For each of 7 indium-doped crystals, substitution energy, density of states near the Fermi level, distance to the site's neighbours and change in volume per atom are given. These were obtained with r2SCAN+SOC, run in the unnamed code.

```
crystal    crystal structure                      defect  substitution energy (eV)  DOS within 0.4 eV of the Fermi level (states/eV per atom)  mean distance to neighbours (Å)  change in volume (%)
AlCo               CsCl type  In-doped, cell of 32 atoms                     2.255                                                       0.48                            2.522                 2.097
MnAl12                  Im-3  In-doped, cell of 26 atoms                     0.721                                                       0.29                            2.852                 1.994
RuSi               CsCl type  In-doped, cell of 32 atoms                     1.810                                                       0.14                            2.631                 1.974
Ba3Al3Ga2           P6_3/mmc  In-doped, cell of 32 atoms                     0.033                                                       0.40                            2.855                 1.268
TaAl3                 I4/mmm  In-doped, cell of 36 atoms                     1.078                                                       0.17                            2.871                 1.148
TaC                rock salt  In-doped, cell of 54 atoms                     4.761                                                       0.27                            2.296                 0.713
Pd5SnP                P4/mmm  In-doped, cell of 28 atoms                    -0.432                                                       0.34                            2.851                -0.187
```

The highest substitution energy is found for In-doped TaC (4.761 eV), the lowest for In-doped Pd5SnP (-0.432 eV). A larger distance to the site's neighbours mostly goes with a lower substitution energy here. Against this trend, the substitution energy of In-doped TaAl3 (1.078 eV) is higher than that of In-doped Pd5SnP (-0.432 eV), even though the distance to the site's neighbours of In-doped TaAl3 (2.871 Å) is larger than that of In-doped Pd5SnP (2.851 Å). The defects carry no charge. Atoms are exchanged with the pure elements in the energies given.